Calculated lattice parameter c and formation energy of crystals of space group Pm that contain boron

The following table lists 7 crystals of space group Pm that contain boron together with their lattice parameter c and formation energy, values that were obtained from PBE calculations carried out in the unnamed code. The column of mean atomic masses stands apart from the rest, as these values follow from the formula rather than from the calculations.

```
crystal	mean atomic mass (u)	c (Å)	formation energy (eV/atom)
GaIn2BSb4	99.65	7.5677	0.1657
GaIn2BP4	54.26	6.7176	-0.0670
GaIn2BN4	45.78	5.5752	0.0632
Fe3Ni5B4	42.02	5.0335	-0.2494
Fe5Ni3B4	41.55	5.0490	-0.2629
Fe2CoNiB4	34.07	5.3207	-0.3552
Al2GaBN4	23.82	5.2708	-0.8927
```

Of all the crystals listed, GaIn2BSb4 shows the largest lattice parameter c (7.5677 Å), while the smallest lattice parameter c belongs to Fe3Ni5B4 (5.0335 Å). There is a general tendency for the lattice parameter c to increase along with the mean atomic mass: a higher mean atomic mass usually goes together with a larger lattice parameter c.

The comparison between Fe3Ni5B4 and Fe2CoNiB4 does not fit this picture. The mean atomic mass of Fe3Ni5B4 is 42.02 u, higher than the 34.07 u of Fe2CoNiB4, but the lattice parameter c of Fe3Ni5B4 is smaller, at 5.0335 Å compared with 5.3207 Å. Taken as a group, the 3 crystals that contain indium show a mean lattice parameter c of 6.6202 Å, compared with 5.1685 Å for the others.